This table covers 14 films that contain nickel. Their work function and surface energy were calculated with PBEsol using VASP.

| crystal | crystal structure | film | work function (eV) | surface energy (J/m²) |
|---|---|---|---|---|
| NiCu(110) | P4/mmm | 15.7 Å | 5.00 | 2.2 |
| NiAg3(110) | P4/mmm | 4.0 Å | 4.81 | 1.3 |
| NiPtGe2(100) | Pmn2_1 | 7.2 Å | 4.77 | 1.5 |
| AlNiCu2(11-20) | R-3m | 3.9 Å | 4.58 | 1.8 |
| NiO(001) | rock salt | 4.1 Å | 4.50 | 0.7 |
| BaNi2As2(100) | I4/mmm | 4.1 Å | 4.48 | 0.8 |
| Al2Ni(11-20) | P-3m1 | 5.6 Å | 4.40 | 1.6 |
| AlNi(11-20) | P3m1 | 5.4 Å | 4.39 | 1.8 |
| TiNi(010) | P2_1/m | 8.0 Å | 4.33 | 2.4 |
| InNi(10-10) | P6/mmm | 12.0 Å | 4.22 | 1.3 |
| Zr2ZnAl2Ni(010) | C2/m | 5.7 Å | 4.15 | 1.9 |
| Mg3NiC4(010) | Immm | 6.5 Å | 4.08 | 1.4 |
| Al5Ni2(100) | C2/m | 13.3 Å | 4.05 | 1.2 |
| Ti2Ni(111) | antifluorite | 6.7 Å | 3.03 | 1.6 |

No clear relation between surface energy and work function appears in this table. Between NiO(001), at 0.7 J/m², and TiNi(010), at 2.4 J/m², lie all other surface energies of the table.